**Point defects in crystals that contain tellurium: calculated change in volume per atom, density of states near the Fermi level and distance to the site's neighbours**

For 9 point defects in crystals that contain tellurium, we calculated the change in volume per atom, density of states near the Fermi level and distance to the site's neighbours with r2SCAN+D3(BJ), using the unnamed plane-wave code, and the results are collected in the table below.

| crystal | crystal structure | defect | change in volume (%) | DOS within 0.4 eV of the Fermi level (states/eV per atom) | mean distance to neighbours (Å) |
|---|---|---|---|---|---|
| ZrHfTe2Se2 | P3m1 | 12.5% Bi | −0.341 | 0.224 | 3.0651 |
| Hf3Te2 | I4/mmm | 16.7% Ti | −2.067 | 0.573 | 3.0494 |
| In3Te4 | R-3m | Ga-doped, cell of 28 atoms | −1.089 | 0.213 | 2.9583 |
| Sb8Te3 | R-3m | 12.5% Nb | −8.385 | 0.485 | 2.8187 |
| W2Mo2Te5Se3 | Pm | 20% Sb | −1.760 | 0.350 | 2.7424 |
| Pt5Te2Se8 | P3m1 | Sb-doped, cell of 45 atoms | −0.331 | 0.270 | 2.6402 |
| Zr3PtTe4S4 | Pm | As-doped, cell of 24 atoms | −0.389 | 0.245 | 2.6347 |
| MoTe2 | P2_1/m | 6.25% As | −1.342 | 0.304 | 2.5661 |
| TaW3Te2S6 | P3m1 | Cl-doped, cell of 36 atoms | −0.406 | 0.158 | 2.4744 |

The highest density of states near the Fermi level in the table belongs to Hf3Te2 with 16.7% Ti (0.573 states/eV per atom), and the lowest belongs to Cl-doped TaW3Te2S6 (0.158 states/eV per atom). The change in volume per atom and the density of states near the Fermi level largely run against each other, so a larger change in volume per atom mostly comes with a lower density of states near the Fermi level. The trend does not hold for Sb-doped Pt5Te2Se8 and Ga-doped In3Te4. Although the change in volume per atom of Sb-doped Pt5Te2Se8, −0.331 %, is larger than that of Ga-doped In3Te4, −1.089 %, its density of states near the Fermi level is higher, at 0.270 states/eV per atom against 0.213 states/eV per atom.